**The change in volume per atom and distance to the site's neighbours of point defects in crystals that contain silicon**

Using PBEsol in GPAW, we calculated the change in volume per atom and distance to the site's neighbours of 16 point defects in crystals that contain silicon, and the results are collected in the table below.

| crystal | crystal structure | defect | change in volume (%) | mean distance to neighbours (Å) |
|---|---|---|---|---|
| Cr3Si | Pm-3n | 16.7% Nb | 7.81 | 2.677 |
| Si3Ge | Cmcm | 16.7% P | -1.67 | 2.372 |
| SiGe3 | P-6m2 | P-doped, cell of 32 atoms | -0.66 | 2.387 |
| ScNbSi2 | Pmn2_1 | 12.5% Ti, −2.4% biaxial strain in the (010) plane | 0.06 | 2.637 |
| NbSi2 | P6_222 | 11.1% Sc | 0.92 | 2.722 |
| SnSiO4 | Cmmm | 12.5% F, +1% biaxial strain in the (001) plane | 4.79 | 1.980 |
| Si5Pb | P3m1 | Sb-doped, cell of 24 atoms | -0.89 | 2.567 |
| SrSi6N8 | Imm2 | O-doped, cell of 30 atoms | -0.27 | 1.690 |
| WMoSi3Ge | P4mm | Sb-doped, cell of 24 atoms | 2.16 | 2.736 |
| Si4Ge7Sn | P3m1 | 25% P | -0.32 | 2.487 |
| Si4GeSn | P3m1 | Mg-doped, cell of 36 atoms | -0.61 | 2.530 |
| Ti2SiGe | Pmmm | In-doped, cell of 32 atoms | 1.09 | 2.823 |
| CoSi2 | fluorite | 25% Ge | 3.54 | 2.356 |
| Si2GeN4 | R3m | O-doped, cell of 28 atoms | 1.05 | 2.007 |
| SiGe2 | P3m1 | Ga-doped, +4.5% biaxial strain in the (0001) plane, cell of 24 atoms | 0.32 | 2.488 |
| Si2Ge3Sn | I-4m2 | Bi-doped, cell of 30 atoms | 1.20 | 2.711 |

In-doped Ti2SiGe has the largest distance to the site's neighbours in the table, 2.823 Å, and O-doped SrSi6N8 the smallest distance to the site's neighbours, 1.690 Å. There is no obvious pattern linking the change in volume per atom to the distance to the site's neighbours in this set.